### Computed maximum gap near the Fermi level and maximum shift of a host atom of zirconium interstitials

For 8 zirconium interstitials I computed maximum gap near the Fermi level and maximum shift of a host atom at the PBE level in VASP. The table gives the values.

```
crystal	crystal structure	defect	max. gap near the Fermi level (eV)	max. shift of a host atom (Å)
Zr3HfO8	Amm2	Zr interstitial, cell of 25 atoms	2.061	0.2
ZrHfO4	P-4m2	Zr interstitial, cell of 25 atoms	2.080	0.2
ZrO2	P4_2/nmc	Zr interstitial, cell of 25 atoms	2.058	0.2
ZrHf3O8	Pmm2	Zr interstitial, cell of 25 atoms	2.527	0.2
Zr2HfTiO8	I-4	Zr interstitial, cell of 25 atoms	2.145	0.3
SrZrNb2O8	C2	Zr interstitial, cell of 25 atoms	2.307	0.3
ZrHfTi2O8	I-4	Zr interstitial, cell of 25 atoms	2.145	0.5
ZrTiPb2O6	P4mm	Zr interstitial, cell of 31 atoms	1.494	1.9
```

No clear connection between the maximum shift of a host atom and the maximum gap near the Fermi level shows up in these results. The largest maximum gap near the Fermi level in the table belongs to the Zr interstitial in ZrHf3O8 (2.527 eV), the smallest to the Zr interstitial in ZrTiPb2O6 (1.494 eV). Averaged over the 3 crystals that contain titanium, the maximum gap near the Fermi level is 1.928 eV, against 2.207 eV for the remaining ones.